## Table of crystals that contain silver with elastic constant C11 and density

The table lists elastic constant C11 and density for 9 crystals that contain silver. I calculated all values with PET-MAD-S 1.6 in UPET.

```
crystal	structure	C11 (GPa)	density (g/cm³)
CuAgPdSb	F-43m	77	9.832
InAgAu	half-Heusler	81	10.415
AgRu2W	Heusler	368	13.957
AgPt3	Cu3Au type	239	18.360
CuAgPdBi	F-43m	84	11.215
CdAg	CsCl type	77	9.746
AgHgH3	cubic perovskite	49	8.921
Cu4AgSn	F-43m	158	9.365
LuAg	CsCl type	103	10.753
```

A higher elastic constant C11 tends to go with a higher density, though not in every case. Compare Cu4AgSn and InAgAu. The elastic constant C11 of Cu4AgSn is higher (158 GPa against 81 GPa), but its density, 9.365 g/cm³, is lower than that of InAgAu, 10.415 g/cm³. AgPt3 has the highest density in the table, 18.360 g/cm³. AgHgH3 has the lowest, 8.921 g/cm³.